Crystals of three elements and their calculated density, elastic constant C13 and elastic constant C44

The entries in the table are the density, elastic constant C13 and elastic constant C44 of 13 crystals of three elements, computed with MACE-MPA-0 in MACE 0.3.16.

| crystal | structure | density (g/cm³) | C13 (GPa) | C44 (GPa) |
|---|---|---|---|---|
| GaTlP2 | R3m | 5.8 | 45.54 | 20.54 |
| Al2CO | R3m | 2.9 | 69.59 | 72.95 |
| ZnNiPd2 | P4/mmm | 10.1 | 141.71 | 88.73 |
| ZnNiSe2 | R-3m | 6.7 | 64.74 | 31.98 |
| Ti2RuMo2 | I4/mmm | 8.3 | 131.38 | 57.35 |
| La2ReO5 | P4/n | 7.6 | 94.65 | 51.82 |
| CdZnS2 | I-42d | 4.4 | 50.19 | 34.26 |
| Fe6CoPt5 | P4/mmm | 13.9 | 181.00 | 112.68 |
| Ce2CuO4 | I4/mmm | 7.2 | 72.79 | 33.72 |
| TaWC2 | P4/mmm | 14.9 | 234.22 | 120.28 |
| NbAlN | P31m | 6.1 | 168.81 | 69.09 |
| NbMoSi | P3m1 | 7.5 | 142.57 | 17.16 |
| TaCuO3 | R-3c | 8.5 | 154.88 | 81.03 |

The elastic constant C13 and the density go roughly hand in hand: a higher elastic constant C13 usually comes with a higher density. NbAlN and Ti2RuMo2 show that the rule can fail. The elastic constant C13 is higher for NbAlN (168.81 GPa) than for Ti2RuMo2 (131.38 GPa), whereas the density is lower for NbAlN (6.1 g/cm³) than for Ti2RuMo2 (8.3 g/cm³). The density ranges from 2.9 g/cm³ for Al2CO to 14.9 g/cm³ for TaWC2.